For each of 6 point defects in crystals that contain zirconium, the table gives the maximum shift of a host atom, outward shift of the neighbours, defect formation energy and gap between filled and empty levels, computed with r2SCAN+D3(BJ) using the unnamed code.

| crystal | crystal structure | defect | max. shift of a host atom (Å) | mean outward shift of neighbours (Å) | defect formation energy (eV) | gap between filled and empty levels (eV) |
|---|---|---|---|---|---|---|
| ZrI2Cl2 | P2/c | I vacancy, cell of 29 atoms | 0.693 | 0.658 | 2.45 | 0.974 |
| ZrHf2N4 | Cmcm | N vacancy (next to 3 Hf and 2 Zr), cell of 41 atoms | 0.107 | 0.080 | 3.29 | 0.000 |
| Zr2Hf3Se7S3 | P3m1 | Se-on-S antisite (site 3 of 3), cell of 45 atoms | 0.051 | 0.045 | 0.49 | 0.556 |
| ZrHf2Se6 | C2/m | Zr-on-Hf antisite, cell of 27 atoms | 0.020 | 0.019 | −0.07 | 0.695 |
| ZrHf3S8 | C2/m | Zr-on-Hf antisite (site 1 of 2), cell of 24 atoms | 0.018 | 0.018 | 0.03 | 1.203 |
| Zr2TiSe4S2 | P3m1 | Se vacancy (site 1 of 4), cell of 35 atoms | 0.022 | 0.018 | 3.72 | 0.000 |

As a loose trend, the defect formation energy is lower in those crystals whose gap between filled and empty levels is larger. The comparison of the I vacancy in ZrI2Cl2 with the Se-on-S antisite in Zr2Hf3Se7S3 goes against the trend. With 0.974 eV to 0.556 eV, the I vacancy in ZrI2Cl2 has the larger gap between filled and empty levels, but with 2.45 eV to 0.49 eV, its defect formation energy is the higher of the two. Each defect carries no charge, and its energy assumes that atoms are exchanged with the pure elements.